Computed band gap and volume per atom for a set of crystals of three elements

Calculations with vdW-DF-cx in VASP 6.6.1 provide the band gap and volume per atom of 9 crystals of three elements, which are set out in the table below.

```
crystal            band gap (eV)  volume per atom (Å³)
Ti2GeC (P6_3/mmc)           0.00                  13.2
TiNbAl10 (P312)             0.00                  16.1
MnFe2Ni (Pmmm)              0.00                  11.2
BaMn2Sn2 (I4/mmm)           0.00                  24.5
CuRhO2 (R-3m)               0.71                  11.6
ZrNCl (R-3m)                1.76                  17.3
InAlN2 (R-3m)               1.92                  10.5
MgGeO3 (Cmcm)               2.60                   9.3
LiTaO3 (R3c)                3.71                  10.6
```

InAlN2 and LiTaO3 share almost the same volume per atom (10.5 Å³ as against 10.6 Å³), and yet the band gap of InAlN2, 1.92 eV, stands clearly apart from the 3.71 eV of LiTaO3. In most cases, a crystal whose volume per atom is larger than that of another has the smaller band gap of the two, though some pairs depart from this pattern. ZrNCl runs against this tendency: its volume per atom of 17.3 Å³ is larger than that of MnFe2Ni (11.2 Å³), yet its band gap, 1.76 eV, is larger than the 0.00 eV found for MnFe2Ni. Averaging the band gap separately gives 2.34 eV for the 3 crystals that contain oxygen and 0.61 eV for the rest of the table.